## Results for films with (001) faces: mean nearest-neighbour distance and minimum direct gap

The table lists the mean nearest-neighbour distance and minimum direct gap of 12 films with (001) faces. All values were calculated with PBE in GPAW 26.7.0.

| crystal | crystal structure | film | mean nearest-neighbour distance (Å) | minimum direct gap (eV) |
|---|---|---|---|---|
| PbS(001) | rock salt | 15.0 Å | 2.854 | 0.828 |
| GaSb(001) | Pa-3 | 3.8 Å | 2.645 | 1.439 |
| SrTe2(001) | Pa-3 | 4.0 Å | 2.975 | 1.459 |
| Ge5S2O8(001) | – | 9 Å, S at the surface | 1.817 | 1.510 |
| KNaTe(001) | Pnma | 14.1 Å | 3.206 | 1.814 |
| SrCaTe2(001) | – | 13 Å, Ca at the surface | 3.221 | 1.911 |
| SrTe(001) | – | 13 Å, Sr at the surface | 3.320 | 1.923 |
| CaSe(001) | rock salt | 11.9 Å | 2.946 | 2.255 |
| HfNF(001) | P-1 | 5.3 Å | 2.030 | 2.261 |
| SrI2(001) | Pnma | 4.3 Å | 3.192 | 3.522 |
| HfO2(001) | I4_1/amd | 7.9 Å | 2.079 | 3.838 |
| KF(001) | rock salt | 13.5 Å | 2.688 | 5.174 |

Of all crystals in the table, KF(001) has the largest minimum direct gap, at 5.174 eV. The smallest minimum direct gap belongs to PbS(001), at 0.828 eV. The data give no clear trend between the mean nearest-neighbour distance and the minimum direct gap. The mean nearest-neighbour distance is almost equal for GaSb(001) (2.645 Å) and KF(001) (2.688 Å). The minimum direct gap, however, is 1.439 eV for GaSb(001) and 5.174 eV for KF(001).